## Computed surface energy and mean nearest-neighbour distance for films with (100) faces

This table lists 11 films with (100) faces. For each one it gives the surface energy and mean nearest-neighbour distance. All values were calculated with MACE-MPA-0 in MACE.

```
crystal,crystal structure,film,surface energy (J/m²),mean nearest-neighbour distance (Å)
MgAs2O6(100),P4_2/mnm,6.7 Å,0.47,1.822
PdSe2(100),Pa-3,9.3 Å,0.19,2.461
Sc2AlIn2N5(100),C2/m,13.7 Å,1.78,2.154
SrCu2Sb2(100),P4/nmm,9.0 Å,0.52,2.739
MoSiGe(100),I4mm,11.4 Å,2.09,2.581
TiRuO4(100),P-42_1m,4.6 Å,0.92,1.857
LaNi2Ge2(100),I4/mmm,6.2 Å,1.20,2.494
Cr2AlB2(100),Cmmm,8.7 Å,2.98,2.008
In3SbP2(100),I-4m2,6.5 Å,0.47,2.597
TiW(100),P2_1/m,5.5 Å,2.48,2.605
ZrHf5N6(100),C2/m,6.8 Å,1.45,2.236
```

For the mean nearest-neighbour distance, the two ends are SrCu2Sb2(100) at 2.739 Å and MgAs2O6(100) at 1.822 Å. What about the surface energy and the mean nearest-neighbour distance? In this table I don't see a clear link between them.